## Table of band gaps for crystals that contain strontium

The following table summarises band gaps for 12 crystals that contain strontium. The values were computed in GPAW 26.7.0 at the LDA level. The crystal structures had been relaxed beforehand with rev-vdW-DF2. Mean atomic masses are given for reference and were obtained from the formulae, not from the calculations.

| crystal | mean atomic mass (u) | band gap (eV) |
|---|---|---|
| SrLaC12 (P4/mmm) | 26 | 0.00 |
| SrBeF4 (Pmmn) | 29 | 6.96 |
| SrSnF4 (P4/nmm) | 47 | 3.39 |
| SrO (P4/nmm) | 52 | 3.05 |
| SrSnCO (P3m1) | 59 | 0.26 |
| Sr3As4P2Cl4 (P3m1) | 59 | 0.00 |
| SrSnS3 (R3m) | 61 | 0.30 |
| SrSn2O3 (P4/nmm) | 62 | 0.00 |
| SrSn3O4 (Cm) | 63 | 0.79 |
| Sr2TaBiO6 (Pmm2) | 66 | 1.72 |
| Sr2Zr2Te3Se3 (Amm2) | 98 | 0.00 |
| SrPbPI (R3m) | 113 | 1.46 |

For the crystals listed, the band gap shows no clear dependence on the mean atomic mass.